I used VASP with PBE+D3(BJ) to calculate the net spin moment per atom and density of states near the Fermi level of 14 crystals of four elements. The table collects the results. I did not calculate the mean atomic mass. It follows directly from the formula of each crystal.

\begin{tabular}{lrrr}
\hline
crystal & net moment per atom (μB) & mean atomic mass (u) & DOS within 0.2 eV of the Fermi level (states/eV per atom) \\
\hline
MnAlGaSe4 (R3m) & 0.64 & 66.8 & 0.2 \\
TiCuBi2O6 (P4mm) & 0.10 & 62.5 & 0.3 \\
VSnSe3S (P3m1) & 0.17 & 73.1 & 0.3 \\
VSbN2Cl2 (R3m) & 0.05 & 45.3 & 0.4 \\
TiZnPbS4 (R3m) & 0.02 & 64.1 & 0.5 \\
VPt2Te2Se4 (P-3m1) & 0.16 & 112.5 & 0.5 \\
VFeSe2S2 (P-6m2) & 0.35 & 54.8 & 0.5 \\
VAlTe2Se2 (Pm) & 0.17 & 81.8 & 0.5 \\
VBiAs2Cl2 (Pm) & 0.30 & 80.1 & 0.5 \\
Zr2VSe4S2 (C2/m) & 0.13 & 68.2 & 0.5 \\
TiVTe2S2 (P3m1) & 0.07 & 69.7 & 0.6 \\
VReTeSe3 (P3m1) & 0.17 & 100.3 & 0.7 \\
FeRuTeC (Pmn2\_1) & 0.36 & 74.1 & 0.9 \\
PtReSeS3 (P3m1) & 0.03 & 92.7 & 0.9 \\
\hline
\end{tabular}

I see no clear relation between the mean atomic mass and the net spin moment per atom in this table.